This table gives calculated bulk modulus, elastic constant C11, shear modulus and lattice parameter c for 6 crystals of space group P4/mmm that contain nitrogen. The method is optB88-vdW, and the program is SIESTA 5.4.2.

```
crystal   bulk modulus (GPa)  C11 (GPa)  shear modulus (GPa)  c (Å)
La2PN                     84        155                54.64   5.75
Y2PN                     109        214                82.12   5.35
Li2PbAsN                  58        107                26.34   4.84
HfGeN2                   186        313                84.65   4.64
ZrHfN2                   252        440               149.30   4.58
ZrTiN2                   256        463               162.62   4.44
```

Of all entries, La2PN shows the largest lattice parameter c and ZrTiN2 the smallest lattice parameter c. Crystals with a higher shear modulus mostly have a smaller lattice parameter c. Compare La2PN with Li2PbAsN: a higher shear modulus for La2PN (54.64 GPa against 26.34 GPa) comes with a larger lattice parameter c (5.75 Å against 4.84 Å).